We calculated the maximum gap near the Fermi level and substitution energy of 6 tantalum-doped crystals that contain oxygen. The method was PBE, and the program was GPAW 26.7.0. The results are in the table.

| crystal | crystal structure | defect | max. gap near the Fermi level (eV) | substitution energy (eV) |
|---|---|---|---|---|
| Zr2SiGeO8 | I-4 | Ta-doped, cell of 24 atoms | 3.20 | 3.452 |
| Ba2MgWO6 | Fm-3m | Ta-doped, cell of 40 atoms | 2.87 | −0.086 |
| KNbO3 | R3m | Ta-doped, cell of 35 atoms | 2.41 | −0.421 |
| WMoO6 | Amm2 | Ta-doped, cell of 32 atoms | 1.35 | −1.013 |
| TiSiO4 | Cmmm | Ta-doped, cell of 24 atoms | 1.20 | 0.762 |
| BaTiFe2O6 | R3 | Ta-doped, cell of 40 atoms | 0.85 | −0.004 |

The highest substitution energy belonged to Ta-doped Zr2SiGeO8. It came to 3.452 eV. The lowest belonged to Ta-doped WMoO6, at −1.013 eV. No clear pattern connected maximum gap near the Fermi level with substitution energy among these crystals. Neutral defects were used. Each energy counted atoms as exchanged with the pure elements.